Calculated mean nearest-neighbour distance, formation energy and density of crystals that contain phosphorus

The table lists the calculated mean nearest-neighbour distance, formation energy and density of 10 crystals that contain phosphorus, obtained at the PBE level with VASP. Unlike the other columns, the mean atomic mass required no calculation beyond the formula.

```
crystal    structure  mean nearest-neighbour distance (Å)  formation energy (eV/atom)  density (g/cm³)  mean atomic mass (u)
InB2P3            R3                               2.0784                      0.0590              3.9                 38.23
Al4SbP2N       P-4m2                               2.2815                     -0.4248              3.3                 38.21
Y4PClO4         C2/m                               2.3567                     -2.9553              4.5                 48.60
AlGa3P4         P3m1                               2.3809                     -0.4651              3.6                 45.01
Ga3As2P       P6_3mc                               2.4353                     -0.3490              4.7                 65.00
TaWMoP3           Cm                               2.4689                     -0.6624             10.2                 92.28
Al2AsP          Pmmn                               2.5369                     -0.2739              3.8                 39.96
Hf3P2Se2S       Amm2                               2.5881                     -0.9717              8.0                 98.43
Ti2PI          P-6m2                               2.6049                     -0.6524              5.6                 63.40
InTlAsP         Pmm2                               2.6367                     -0.0265              6.1                106.27
```

The largest mean nearest-neighbour distance belonged to InTlAsP (2.6367 Å), the smallest to InB2P3 (2.0784 Å). Crystals with a higher mean atomic mass mostly had a larger mean nearest-neighbour distance as well. A counterexample came from Y4PClO4 and Al2AsP: with 48.60 u the mean atomic mass of Y4PClO4 was higher than the 39.96 u of Al2AsP, but its mean nearest-neighbour distance of 2.3567 Å was smaller than 2.5369 Å. As usual with PBE, the volumes were probably a little too large and the densities a little too low.